# Computed density, formation energy and volume per atom for crystals that contain germanium

The following table gives density, formation energy and volume per atom for 20 crystals that contain germanium. The values were obtained with rev-vdW-DF2, as implemented in Quantum ESPRESSO 7.5. Only the chemical formula is needed for the mean atomic mass, so it is not a result of the calculations. The calculations leave open whether all of these crystals can be made. Some of them have only been proposed on paper.

| crystal | mean atomic mass (u) | density (g/cm³) | formation energy (eV/atom) | volume per atom (Å³) |
|---|---|---|---|---|
| Ge7SnSe8 (Cm) | 78.7 | 5.430 | −0.265 | 24.1 |
| GeBi2Te3S (R3m) | 129.3 | 7.104 | −0.224 | 30.2 |
| Ge2Sn2Se3S (Pm) | 81.5 | 5.446 | −0.380 | 24.8 |
| GePb4C3 (Pmm2) | 117.2 | 8.809 | 1.098 | 22.1 |
| GaInGe2Te5 (P3m1) | 107.5 | 6.332 | −0.150 | 28.2 |
| Al2Ge2Te5 (P-3m1) | 93.0 | 5.691 | −0.247 | 27.1 |
| GeBi2Sb2Te7 (P3m1) | 135.6 | 6.907 | −0.163 | 32.6 |
| In3GeSbSe7 (P3m1) | 91.0 | 5.942 | −0.399 | 25.4 |
| BaGeCl4 (P4/nmm) | 58.6 | 3.644 | −1.838 | 26.7 |
| ScGeSbSe4 (R3m) | 79.3 | 5.293 | −0.762 | 24.9 |
| GePbSeS (Pm) | 97.7 | 6.396 | −0.415 | 25.4 |
| Ge2As2Te5 (P-3m1) | 103.7 | 6.236 | −0.026 | 27.6 |
| Ge4TeSe3 (Pm) | 81.9 | 5.504 | −0.196 | 24.7 |
| CdGeSb2Te5 (P3m1) | 118.5 | 6.483 | −0.153 | 30.4 |
| HgGeSb2Te5 (P3m1) | 128.3 | 7.045 | −0.089 | 30.2 |
| Ta2Ge2SnC (P3m1) | 106.3 | 9.249 | 0.342 | 19.1 |
| GeBiSb3Se7 (P3m1) | 100.0 | 6.214 | −0.284 | 26.7 |
| InGe2SbS5 (P3m1) | 60.2 | 4.585 | −0.439 | 21.8 |
| Ge3Sn4Pb4C5 (P3m1) | 98.8 | 7.521 | 0.906 | 21.8 |
| Ge2SnPb2C (P3m1) | 115.1 | 7.541 | 0.714 | 25.3 |

- In general, the density is higher where the mean atomic mass is higher.
- The tendency fails for GeBi2Sb2Te7 and Ta2Ge2SnC. Although GeBi2Sb2Te7 has the higher mean atomic mass, 135.6 u against 106.3 u, its density of 6.907 g/cm³ is lower than the 9.249 g/cm³ of Ta2Ge2SnC.
- Despite heavier atoms, GeBi2Sb2Te7 is less dense than Ta2Ge2SnC. The reason is the larger volume per atom in GeBi2Sb2Te7: 32.6 Å³, against 19.1 Å³.
- With nearly equal mean atomic mass, 117.2 u for GePb4C3 and 118.5 u for CdGeSb2Te5, the two crystals still differ clearly in density, 8.809 g/cm³ compared with 6.483 g/cm³.
- The 4 crystals that contain carbon have a mean density of 8.280 g/cm³. For the others, the mean is 5.891 g/cm³.
- Among these crystals, the density is highest for Ta2Ge2SnC, at 9.249 g/cm³, and lowest for BaGeCl4, at 3.644 g/cm³.